A table of band gap on the k-point mesh and net spin moment per atom for crystals that contain oxygen

Using r2SCAN in VASP, we calculated the band gap on the k-point mesh and net spin moment per atom of 11 crystals that contain oxygen, and the results are listed below. For the record, PBE+U was used to relax the crystal structures before these values were calculated. Gaps under 0.1 eV are given as zero.

| crystal | gap on the k-point mesh (eV) | net moment per atom (μB) |
|---|---|---|
| FeSO4F (C2/c) | 1.98 | 0.000 |
| NiAs2O4 (P4_2/mbc) | 2.53 | 0.000 |
| BeFe2O4 (Pnma) | 0.90 | 0.000 |
| NbVO5 (Pnma) | 2.15 | 0.000 |
| Rb4VO4 (P-1) | 0.17 | 0.111 |
| ZnFe4NiO8 (Imm2) | 0.83 | 0.143 |
| Ba3V3B2O12 (P-62m) | 0.00 | 0.149 |
| Sr3MgCrO6 (C2/c) | 0.45 | 0.182 |
| VMn3P4O16 (Pm) | 0.00 | 0.583 |
| Cr2InBiO6 (R3) | 1.53 | 0.600 |
| NaTlCo2O4 (C2/m) | 0.00 | 0.762 |

The 3 crystals that contain iron have a mean net spin moment per atom of 0.048 μB. The rest average 0.298 μB. On the whole, band gap on the k-point mesh and net spin moment per atom pull in opposite directions here: where the band gap on the k-point mesh is larger, the net spin moment per atom is usually smaller. Counterexample: Cr2InBiO6, band gap on the k-point mesh 1.53 eV, net spin moment per atom 0.600 μB, against Rb4VO4, band gap on the k-point mesh 0.17 eV, net spin moment per atom 0.111 μB. The band gap on the k-point mesh is larger for Cr2InBiO6, the net spin moment per atom larger.